Density of states near the Fermi level, distance to the site's neighbours and change in volume per atom of cadmium-doped crystals

Below are the density of states near the Fermi level, distance to the site's neighbours and change in volume per atom of 8 cadmium-doped crystals. We calculated them with PBEsol, using the unnamed plane-wave code.

| crystal | crystal structure | defect | DOS within 0.4 eV of the Fermi level (states/eV per atom) | mean distance to neighbours (Å) | change in volume (%) |
|---|---|---|---|---|---|
| MoB4 | Immm | Cd-doped, cell of 25 atoms | 0.155 | 2.2727 | 6.6 |
| Rh3Pb2S2 | R-3m | Cd-doped, cell of 28 atoms | 0.414 | 2.8517 | -0.9 |
| CuAu | P4/mmm | Cd-doped, cell of 32 atoms | 0.289 | 2.7519 | 0.4 |
| SrAuSi3 | I4mm | Cd-doped, +0.75% biaxial strain in the (001) plane, cell of 45 atoms | 0.251 | 2.6272 | 0.5 |
| LiHg3 | P6_3/mmc | Cd-doped, +1.2% biaxial strain in the (0001) plane, cell of 24 atoms | 0.282 | 3.1131 | 1.5 |
| ZnCu7 | P2/m | Cd-doped, cell of 32 atoms | 0.303 | 2.6328 | 2.3 |
| Ti3Au | Pm-3n | Cd-doped, cell of 64 atoms | 1.044 | 2.8607 | 0.4 |
| In2AsN | R3m | Cd-doped, cell of 28 atoms | 0.178 | 2.3791 | -0.5 |

On the whole, a crystal with a larger distance to the site's neighbours also has a higher density of states near the Fermi level. This is a tendency, not a law. Compare Cd-doped LiHg3 and Cd-doped Rh3Pb2S2. Cd-doped LiHg3 has the larger distance to the site's neighbours, 3.1131 Å against 2.8517 Å. But its density of states near the Fermi level, 0.282 states/eV per atom, is lower than the 0.414 states/eV per atom of Cd-doped Rh3Pb2S2. With 2.8517 Å and 2.8607 Å, Cd-doped Rh3Pb2S2 and Cd-doped Ti3Au are nearly level in distance to the site's neighbours. In density of states near the Fermi level they differ clearly: 0.414 states/eV per atom against 1.044 states/eV per atom.